**Computed distance to the site's neighbours, change in volume per atom and substitution energy of point defects in crystals that contain phosphorus**

For 14 point defects in crystals that contain phosphorus, the distance to the site's neighbours, change in volume per atom and substitution energy were obtained from PET-OMat-S calculations carried out in UPET, and the results are compiled below.

```
crystal	crystal structure	defect	mean distance to neighbours (Å)	change in volume (%)	substitution energy (eV)
Al3In5As4P4	Cm	Cd-doped, cell of 32 atoms	2.603	-0.162	0.592
TiCrP	P-62m	Mn-doped, cell of 27 atoms	2.635	-0.400	-0.288
Au2P3	C2/m	Pd-doped, cell of 30 atoms	2.352	-1.621	-0.251
Ga3AsP2	P3m1	Si-doped, cell of 24 atoms	2.388	0.819	1.366
BP	zinc blende	Ge-doped, cell of 54 atoms	2.042	0.737	2.029
InPt5P	P4/mmm	Ag-doped, cell of 28 atoms	2.874	-0.470	1.559
TaNbMoP3	R3	Te-doped, cell of 24 atoms	2.669	2.771	2.552
CdSiP2	I-42d	Ni-doped, cell of 40 atoms	2.273	-2.270	0.468
AlP	zinc blende	Te-doped, cell of 32 atoms	2.674	1.878	0.882
In4PN3	P-43m	Si-doped, cell of 32 atoms	2.479	0.768	2.219
Al2AsP	P3m1	Te-doped, +1.2% biaxial strain in the (0001) plane, cell of 36 atoms	2.703	0.870	0.834
Ga4In2As5P	Pmm2	Al-doped, cell of 24 atoms	2.468	-0.148	-0.337
CuPN2	I-42d	Fe-doped, cell of 32 atoms	1.835	1.130	1.663
InBP2	R3m	Si-doped, cell of 28 atoms	2.274	-2.508	-0.918
```

The highest substitution energy is found for Te-doped TaNbMoP3 (2.552 eV), the lowest for Si-doped InBP2 (-0.918 eV). Crystals with a higher substitution energy tend to show a larger change in volume per atom as well. One counterexample is found in Ge-doped BP, whose substitution energy is higher than that of Te-doped AlP (2.029 eV against 0.882 eV) while its change in volume per atom is smaller (0.737 % against 1.878 %). Another deviation is observed for Ag-doped InPt5P relative to Te-doped Al2AsP. The substitution energy of Ag-doped InPt5P is higher, at 1.559 eV compared with 0.834 eV, whereas its change in volume per atom is smaller, at -0.470 % compared with 0.870 %.

The defects considered are neutral, and the pure elements serve as reference for the exchanged atoms in their energies.